### Calculated bulk modulus and maximum zone-centre phonon frequency without LO shift of crystals of space group Imm2

For 7 crystals of space group Imm2 I computed bulk modulus and maximum zone-centre phonon frequency without LO shift at the PBEsol level in VASP 6.6.1. The table gives the values.

| crystal | bulk modulus (GPa) | max. phonon at Γ, no LO shift (cm⁻¹) |
|---|---|---|
| TaMoC2 | 336.76 | 637.4 |
| YSc3InN5 | 193.51 | 607.7 |
| Si9C | 103.84 | 727.5 |
| Si5Sn | 81.60 | 495.9 |
| Al3Sb2P | 62.48 | 410.4 |
| Zn2HgSe3 | 60.99 | 222.6 |
| Al2Ga2InSb5 | 50.52 | 325.0 |

I find the highest maximum zone-centre phonon frequency without LO shift for Si9C (727.5 cm⁻¹) and the lowest for Zn2HgSe3 (222.6 cm⁻¹). Crystals with a higher bulk modulus mostly have a higher maximum zone-centre phonon frequency without LO shift as well. An exception is TaMoC2: its bulk modulus (336.76 GPa) is higher than that of Si9C (103.84 GPa), yet its maximum zone-centre phonon frequency without LO shift (637.4 cm⁻¹) is lower than that of Si9C (727.5 cm⁻¹).